Table of computed band gap and effective electron mass for crystals of three elements

For 12 crystals of three elements, the band gap and effective electron mass given here were obtained from calculations with PBEsol, performed in Elk 10.4.9. The crystal structures used in these calculations had previously been relaxed with LDA.

```
crystal         structure  band gap (eV)  electron mass (mₑ)
MgPbSe2               R3m          1.040               0.465
LiICl2               R-3m          1.440               1.280
K2BrCl               R-3m          4.734               0.388
GaInO3           P6_3/mmc          1.700               0.203
NaLiO            P6_3/mmc          3.425               0.423
NaBrF              I4/mmm          0.671               0.634
ScInN2               R-3m          1.848               0.698
CsLiO            P6_3/mmc          1.738               0.458
Al2SbAs               R3m          0.492               0.105
MgZnSe2               R3m          1.699               0.131
LaAlO3   cubic perovskite          3.487               0.520
NaICl2               R-3m          2.009               0.769
```

The values of the band gap span the interval between 0.492 eV, found for Al2SbAs, and 4.734 eV, found for K2BrCl. The effective electron mass does not follow the band gap in any recognizable way across the crystals listed.